The table below lists the density, density of states near the Fermi level, elastic constant C11 and band gap of 12 crystals of three elements. All values were calculated with PBEsol using SIESTA 5.4.2.

| crystal | structure | density (g/cm³) | DOS within 0.2 eV of the Fermi level (states/eV per atom) | C11 (GPa) | band gap (eV) |
|---|---|---|---|---|---|
| SiGe2Pb | P-4m2 | 6.0 | 0.09 | 98 | 0.00 |
| AuHgH3 | cubic perovskite | 12.2 | 0.37 | 102 | 0.00 |
| La3AlC | Pm-3m | 5.5 | 0.80 | 109 | 0.00 |
| Cd2TeS | P4/mmm | 6.7 | 0.23 | 108 | 0.00 |
| Pd3Bi2Te2 | R-3m | 10.5 | 0.43 | 121 | 0.00 |
| SrCuO2 | P4/mmm | 5.8 | 0.18 | 272 | 0.00 |
| HfMoN2 | P-3m1 | 11.7 | 0.29 | 504 | 0.00 |
| Lu2MgGa | Heusler | 8.4 | 0.58 | 81 | 0.00 |
| Ag3IO | Pm-3m | 8.1 | 0.27 | 101 | 0.00 |
| InB2As3 | P3m1 | 5.5 | 0.31 | 154 | 0.00 |
| LiPbBi | half-Heusler | 7.1 | 0.24 | 36 | 0.00 |
| Li2AlAg | F-43m | 4.1 | 0.32 | 81 | 0.00 |

Of all the crystals listed, HfMoN2 has the highest elastic constant C11, at 504 GPa. The lowest elastic constant C11 belongs to LiPbBi, at 36 GPa. If we compare the elastic constant C11 with the density, no clear pattern appears in this set of crystals. The elastic constant C11 is almost the same for AuHgH3 and Ag3IO, at 102 GPa and 101 GPa. Their densities, 12.2 g/cm³ and 8.1 g/cm³, differ clearly. Measured band gaps are usually larger than those calculated with PBEsol.